For 6 crystals that contain sulfur, the table reports the Fermi velocity and maximum atomic spin moment as calculated with SCAN in VASP 6.6.1. The crystal structures come from an earlier relaxation with a different method, PBE. The mean atomic mass listed here derives from the formula and needs no calculation.

| crystal | structure | mean Fermi velocity (×10⁵ m/s) | max. spin moment of an atom (μB) | mean atomic mass (u) |
|---|---|---|---|---|
| CaNiSO | Pmmm | 5.35 | 1.04 | 37 |
| MnS | rock salt | 4.38 | 4.43 | 43 |
| Co2SO | R-3m | 1.67 | 2.32 | 41 |
| Fe2SO | R-3m | 1.48 | 3.35 | 40 |
| Eu2TeS | P4/mmm | 1.35 | 6.65 | 116 |
| EuCdTeS | R3m | 1.27 | 6.63 | 106 |

As a rule, the maximum atomic spin moment is smaller where the Fermi velocity is higher, with some exceptions. One exception involves MnS and Co2SO. The Fermi velocity of MnS (4.38 ×10⁵ m/s) exceeds that of Co2SO (1.67 ×10⁵ m/s), while its maximum atomic spin moment (4.43 μB) is larger than that of Co2SO (2.32 μB). Of all entries, CaNiSO has the highest Fermi velocity (5.35 ×10⁵ m/s) and EuCdTeS the lowest Fermi velocity (1.27 ×10⁵ m/s).